# Volume per atom and bulk modulus of crystals that contain indium

For 10 crystals that contain indium, the table gives volume per atom and bulk modulus. The values come from SOGGA calculations that I run in VASP 6.6.1.

```
crystal     structure  volume per atom (Å³)  bulk modulus (GPa)
YSc2InN4       P4/mmm                12.339                 191
Ga2InAsN2        P3m1                16.082                 111
InP         rock salt                20.019                  90
In4SeC2S          I-4                20.867                  85
In2AsP         P4/mmm                21.166                  81
InAs        rock salt                22.241                  76
AlIn3Se4        Pm-3m                23.125                  65
InAgSe2         I-42d                26.980                  56
InAgTeSe   I2_12_12_1                29.681                  50
AgInTe2         I-42d                32.575                  46
```

If you sort the table by bulk modulus, you get the order by volume per atom turned upside down, without a single exception. Of the crystals in the table, 3 contain silver. Their mean bulk modulus is 51 GPa, against 100 GPa for the others. Of all the crystals here, YSc2InN4 comes out with the highest bulk modulus (191 GPa), while AgInTe2 has the lowest (46 GPa).